Calculated ionisation energy, minimum direct gap, electron affinity and surface energy for films with (0001) faces

Below you'll find ionisation energy, minimum direct gap, electron affinity and surface energy for 9 films with (0001) faces. These are calculated values. I used CP2K 2026.2 with PBE.

```
crystal	crystal structure	film	ionisation energy (eV)	minimum direct gap (eV)	electron affinity (eV)	surface energy (J/m²)
CO2(0001)	P3_121	7.7 Å	9.3	5.5	3.984	-1.08
SiO2(0001)	P3_221	14.7 Å	8.4	3.6	4.784	2.24
LuF3(0001)	P-3c1	10.3 Å	8.9	6.8	2.065	0.45
Al2O3(0001)	R-3c	13.0 Å	6.6	5.0	1.566	1.58
Rh2O3(0001)	R-3c	14.0 Å	5.0	0.4	4.531	1.24
InCu3O2(0001)	R-3m	6.5 Å	4.7	1.0	3.744	0.08
In2O3(0001)	R-3c	9.7 Å	6.5	1.3	5.267	1.05
MgTiO3(0001)	R-3	18.7 Å	4.3	2.5	1.806	1.84
Na3P(0001)	P6_3/mmc	13.3 Å	2.6	0.5	2.165	0.36
```

For surface energy, SiO2(0001) is at the top with 2.24 J/m². CO2(0001) is at the bottom with -1.08 J/m². I looked for a relation between surface energy and ionisation energy. In this table there isn't a clear one.